For 14 point defects in crystals that contain calcium, the density of states near the Fermi level and defect formation energy given here were obtained from calculations with PBEsol, performed in the unnamed code.

```
crystal,crystal structure,defect,DOS within 0.4 eV of the Fermi level (states/eV per atom),defect formation energy (eV)
CaFeSO,P6_3mc,"Ca vacancy, cell of 31 atoms",0.63,5.11
Ca6SiBiN2,Fm-3m,"Bi-on-Si antisite, cell of 40 atoms",0.39,-2.23
CaZnNiP2,I-4m2,"H interstitial, cell of 26 atoms",0.35,0.64
CaRuPb2O6,R-3,"Ca-on-Pb antisite, cell of 30 atoms",0.36,-3.77
CaMg14Nb,P-6m2,"Mg interstitial, cell of 49 atoms",0.57,1.44
SrCaIr3O8,R3m,"Ca-on-Ir antisite, cell of 26 atoms",0.54,-4.40
CaAl8Au4Si,P4mm,"Au vacancy (site 3 of 4), cell of 27 atoms",0.30,2.94
CaSi2,R-3m,"Si vacancy, −1.2% biaxial strain in the (0001) plane, cell of 47 atoms",0.29,2.52
CaMg2,P6_3/mmc,"Mg-on-Ca antisite, cell of 36 atoms",0.65,0.19
CaHg,Cmmm,"Hg vacancy, +1% biaxial strain in the (110) plane, cell of 31 atoms",0.62,1.42
CaAl2Ni3,P6/mmm,"Ca vacancy, cell of 35 atoms",0.49,2.45
CaZrCo4Si4,C2/m,"Si vacancy (site 1 of 2), cell of 29 atoms",0.66,3.90
SrCaCu2P2,P-3m1,"Ca vacancy, cell of 23 atoms",0.22,3.66
SrCaZr2Al8,R3m,"Al-on-Zr antisite (next to 12 Al, 1 Sr and 3 Zr), cell of 36 atoms",0.48,2.00
```

Among the crystals in the table, the Si vacancy in CaZrCo4Si4 has the highest density of states near the Fermi level, at 0.66 states/eV per atom, and the Ca vacancy in SrCaCu2P2 has the lowest density of states near the Fermi level, at 0.22 states/eV per atom. Within this table, the density of states near the Fermi level and the defect formation energy show no clear relation to each other. The defects are neutral, and their energies correspond to the exchange of atoms with the elements in their pure form.